In this section I turn to 9 point defects in crystals that contain magnesium. Their distance to the site's neighbours and maximum gap near the Fermi level, as listed below, come from calculations with PBE that I carried out in VASP.

```
crystal      crystal structure                                             defect  mean distance to neighbours (Å)  max. gap near the Fermi level (eV)
MgZnSi2O6                   R3                                             25% Ga                            1.971                                3.79
MgHfN2                   I-42d                         In-doped, cell of 32 atoms                            2.177                                2.45
Mg2AlGa3O8                  Cm                                            6.25% F                            2.168                                2.05
Mg2CdO3                   Immm                                            6.67% F                            2.369                                1.38
Y2MgSe4                 spinel                                             25% Hf                            2.732                                1.13
Mg2BeCd2Te5                R3m                                             20% As                            2.687                                0.82
MgSiN2                    P3m1                          C-doped, cell of 36 atoms                            1.728                                0.37
Mg2PBr                      Cm  11.1% Se, −3% biaxial strain in the (11-20) plane                            2.598                                0.36
MgZn2CdO4                   Pm                                           12.5% Cu                            2.048                                0.23
```

Of the crystals in the table, Y2MgSe4 with 25% Hf has the largest distance to the site's neighbours, 2.732 Å, and C-doped MgSiN2 the smallest, 1.728 Å. I have looked for a pattern linking maximum gap near the Fermi level and distance to the site's neighbours in these data and found none that is clear.